Listed below are 6 crystals of space group P-6m2 that contain phosphorus with their density and mean nearest-neighbour distance, as calculated with vdW-DF-C09 in SIESTA. The column of mean atomic masses was obtained from the formulas, not from the calculations.

| crystal | density (g/cm³) | mean nearest-neighbour distance (Å) | mean atomic mass (u) |
|---|---|---|---|
| AlBP2 | 2.080 | 2.120 | 24.93 |
| B2PN | 2.346 | 1.702 | 16.65 |
| AlBPN | 2.435 | 1.845 | 20.69 |
| NbPCl | 4.734 | 2.508 | 53.11 |
| Fe2GeP | 7.109 | 2.296 | 53.82 |
| TaNbP2 | 8.877 | 2.531 | 83.95 |

A larger mean nearest-neighbour distance mostly went together with a higher mean atomic mass. The tendency did not hold for NbPCl and Fe2GeP. With a larger mean nearest-neighbour distance (2.508 Å against 2.296 Å), NbPCl nevertheless had the lower mean atomic mass of the two (53.11 u against 53.82 u). No crystal in the table exceeded TaNbP2 in mean nearest-neighbour distance, which came to 2.531 Å, and none fell below B2PN, at 1.702 Å.